## Longitudinal speed of sound and density for a set of crystals that contain bismuth

Listed below are the calculated longitudinal speed of sound and density of 7 crystals that contain bismuth. The calculations were done with r2SCAN+SOC in the unnamed code. No calculation is needed for the mean atomic mass, which follows from the formula.

| crystal | mean atomic mass (u) | longitudinal speed of sound (km/s) | density (g/cm³) |
|---|---|---|---|
| Sr3BiP (Pm-3m) | 100.6 | 3.809 | 4.366 |
| Sr3BiAs (Pm-3m) | 109.4 | 3.579 | 4.512 |
| Sr3BiN (Pm-3m) | 97.2 | 4.208 | 5.665 |
| SrBiBrO2 (Cmcm) | 81.7 | 3.370 | 6.385 |
| GaInBiAs (R3m) | 117.1 | 3.500 | 6.422 |
| SrBiIO2 (Cmcm) | 91.1 | 3.318 | 6.483 |
| NaBi (P4/mmm) | 116.0 | 2.587 | 6.712 |

Of all entries, Sr3BiN shows the highest longitudinal speed of sound, at 4.208 km/s, while NaBi shows the lowest longitudinal speed of sound, at 2.587 km/s. In most cases, a higher density goes together with a lower longitudinal speed of sound.

A comparison of Sr3BiN with Sr3BiP runs against this tendency: Sr3BiN has a higher density (5.665 g/cm³ against 4.366 g/cm³), and yet its longitudinal speed of sound, 4.208 km/s, is higher than the 3.809 km/s of Sr3BiP. Consider Sr3BiN 4.208 km/s, Sr3BiP 3.809 km/s, Sr3BiAs 3.579 km/s. Here one element is exchanged for the one below it in the same group, and each exchange lowers the longitudinal speed of sound.